**Table of band gaps for crystals that contain gallium**

The table lists band gaps for 10 crystals that contain gallium, calculated with B3LYP in PySCF. Structures were relaxed beforehand with r2SCAN. The mean atomic mass column comes from the formula alone.

| crystal | structure | band gap (eV) | mean atomic mass (u) |
|---|---|---|---|
| AlGaIn2As4 | P-42m | 1.4 | 78.25 |
| GaP | zinc blende | 2.9 | 50.35 |
| Ga4SbAs3 | P-43m | 1.1 | 78.18 |
| AlGa3Sb4 | Amm2 | 1.2 | 90.40 |
| GaAl3As4 | P-43m | 2.4 | 56.29 |
| Al2Ga2SbAs3 | Cmm2 | 1.7 | 67.49 |
| GaAs | zinc blende | 1.5 | 72.32 |
| AlGa2BP4 | Cm | 2.4 | 37.64 |
| GaSb | zinc blende | 0.9 | 95.74 |
| AlGa2BAs4 | Cm | 1.8 | 59.62 |

At 2.9 eV, the band gap of GaP is the largest band gap in the table. At 0.9 eV, that of GaSb is the smallest band gap. Crystals with a higher mean atomic mass mostly have a smaller band gap. The trend does not hold for AlGaIn2As4 and Ga4SbAs3. AlGaIn2As4 has the higher mean atomic mass, 78.25 u against 78.18 u, but its band gap is larger, 1.4 eV against 1.1 eV. Along GaP 2.9 eV, GaAs 1.5 eV, GaSb 0.9 eV, where one element descends its group, the band gap falls steadily.